**Crystals that contain gallium: volume per atom, formation energy, density and maximum zone-centre phonon frequency without LO shift**

The table holds calculated volume per atom, formation energy, density and maximum zone-centre phonon frequency without LO shift. It covers 11 crystals that contain gallium. The calculations used PET-MAD-S 1.6+D3(BJ) in UPET.

| crystal | volume per atom (Å³) | formation energy (eV/atom) | density (g/cm³) | max. phonon at Γ, no LO shift (cm⁻¹) |
|---|---|---|---|---|
| Al2GaBN4 (Cm) | 9.3 | -0.9280 | 4.2 | 939.8 |
| AlGa3In3P7 (R3m) | 22.3 | -0.4434 | 4.2 | 455.6 |
| GaCuTeS (R3m) | 22.4 | -0.4693 | 5.4 | 386.9 |
| Al4GaAs5 (Cm) | 22.6 | -0.5658 | 4.1 | 378.4 |
| Ga4SbAs2P (Cm) | 23.2 | -0.3701 | 5.2 | 347.4 |
| Ga2Cu2SeS3 (C2) | 19.1 | -0.7186 | 4.8 | 346.4 |
| GaSe (P6_3/mmc) | 24.4 | -0.6900 | 5.1 | 303.8 |
| GaIn3Se3S (P3m1) | 27.3 | -0.6810 | 5.2 | 286.9 |
| GaIn3TeSe3 (P3m1) | 29.4 | -0.6110 | 5.5 | 258.4 |
| GaInAs2 (P3m1) | 25.2 | -0.3655 | 5.5 | 247.2 |
| GaInSb2 (P3m1) | 31.4 | -0.1755 | 5.7 | 208.9 |

The highest maximum zone-centre phonon frequency without LO shift belongs to Al2GaBN4, at 939.8 cm⁻¹. The lowest maximum zone-centre phonon frequency without LO shift belongs to GaInSb2, at 208.9 cm⁻¹. In most cases a larger volume per atom goes with a lower maximum zone-centre phonon frequency without LO shift. This is a tendency, not a law. Compare GaCuTeS and Ga2Cu2SeS3. The volume per atom of GaCuTeS is larger: 22.4 Å³ against 19.1 Å³. But its maximum zone-centre phonon frequency without LO shift is higher: 386.9 cm⁻¹ against 346.4 cm⁻¹. The mean maximum zone-centre phonon frequency without LO shift is 591.3 cm⁻¹ for the 3 crystals that contain aluminium, and 298.2 cm⁻¹ for the rest.